## Crystals of space group Pmm2 that contain germanium and their density of states near the Fermi level and Fermi velocity

Calculations with LDA in PySCF 2.15.1 provide the density of states near the Fermi level and Fermi velocity of 6 crystals of space group Pmm2 that contain germanium, which are given in the table below. Structural relaxation was carried out beforehand, with PBEsol. The mean atomic mass follows from the formula and is therefore not a calculated result.

| crystal | DOS within 0.2 eV of the Fermi level (states/eV per atom) | mean atomic mass (u) | mean Fermi velocity (×10⁵ m/s) |
|---|---|---|---|
| TaVGe2 | 0.51 | 94 | 4.435 |
| ZrTaGe2 | 0.46 | 104 | 5.877 |
| TiTaGe2 | 0.44 | 94 | 5.948 |
| TaNbGe2 | 0.37 | 105 | 6.451 |
| GeSn2C | 0.31 | 81 | 7.697 |
| SnGeSiC | 0.25 | 58 | 8.823 |

For these crystals, the Fermi velocity and the density of states near the Fermi level place the entries in opposite orders. The density of states near the Fermi level ranges from 0.25 states/eV per atom for SnGeSiC to 0.51 states/eV per atom for TaVGe2.